The formation energy and volume per atom of crystals of four elements from calculation

The following table reports calculated values of the formation energy and volume per atom for 13 crystals of four elements, obtained at the PBEsol level in VASP 6.6.1.

| crystal | structure | formation energy (eV/atom) | volume per atom (Å³) |
|---|---|---|---|
| ZrNbSi2O8 | I-4m2 | -2.934 | 10.73 |
| Ta4PtSnC4 | P3m1 | 0.133 | 15.58 |
| Al5GaSb3As3 | P3m1 | -0.217 | 26.04 |
| Ga4InSb4As | R3m | -0.107 | 28.57 |
| Pb6Te4SeS | Cmmm | -0.394 | 31.40 |
| Ca2TiSnO6 | P4/mmm | -2.692 | 12.25 |
| Hf2TiC2N | I4mm | -1.327 | 11.25 |
| ZrHf2TiSe8 | I-4 | -1.010 | 22.86 |
| Ga5As2P2N | R3m | -0.229 | 19.32 |
| Mg2Zn3HgO6 | C2 | -1.667 | 12.64 |
| Mn2ZnCdTe4 | Cm | -0.132 | 30.69 |
| HfV2WN2 | P4mm | -0.873 | 11.49 |
| EuZn2SbP | P3m1 | -0.570 | 21.93 |

On the whole, the formation energy and the volume per atom rise together: where the formation energy is higher, the volume per atom is usually larger too. A counterexample is provided by Ta4PtSnC4, whose formation energy is higher than that of Pb6Te4SeS (0.133 eV/atom against -0.394 eV/atom) while its volume per atom is smaller (15.58 Å³ against 31.40 Å³). Of the crystals in the table, Ta4PtSnC4 has the highest formation energy, at 0.133 eV/atom, while ZrNbSi2O8 has the lowest, at -2.934 eV/atom. A mean formation energy of -2.431 eV/atom is found for the 3 crystals that contain oxygen, whereas the others reach an average of -0.473 eV/atom.